# Films with (11-20) faces: work function and density of states near the Fermi level

For 12 films with (11-20) faces, the work function and density of states near the Fermi level given below were obtained from PBE calculations carried out in CP2K 2026.2.

| crystal | crystal structure | film | work function (eV) | DOS within 0.2 eV of the Fermi level (states/eV per atom) |
|---|---|---|---|---|
| Sc2In(11-20) | P6_3/mmc | 5.1 Å | 3.583 | 1.931 |
| Lu(11-20) | hcp | 5.3 Å | 2.803 | 1.889 |
| ZrHf3(11-20) | P-6m2 | 4.8 Å | 3.357 | 1.130 |
| FePd(11-20) | WC type | 8.2 Å | 4.170 | 0.819 |
| TaNbN2(11-20) | P-6m2 | 4.5 Å | 4.112 | 0.710 |
| WN(11-20) | WC type | 7.1 Å | 4.552 | 0.625 |
| HfNb2N3(11-20) | – | 9 Å, Hf at the surface | 4.049 | 0.561 |
| Nb3CN2(11-20) | P-6m2 | 9.0 Å | 4.079 | 0.505 |
| TiNbCN(11-20) | R3m | 7.7 Å | 3.619 | 0.471 |
| Ti2SnC(11-20) | P6_3/mmc | 4.8 Å | 3.355 | 0.470 |
| TiCuO2(11-20) | R-3m | 7.3 Å | 3.224 | 0.383 |
| LuSi2(11-20) | P6/mmm | 6.1 Å | 4.111 | 0.357 |

With 1.931 states/eV per atom, Sc2In(11-20) has the highest density of states near the Fermi level of all entries, whereas the density of states near the Fermi level of LuSi2(11-20), 0.357 states/eV per atom, is the lowest. No clear relation between work function and density of states near the Fermi level is apparent in this table. For the crystals that contain titanium, 3 in number, the density of states near the Fermi level averages 0.441 states/eV per atom. The others average 0.947 states/eV per atom.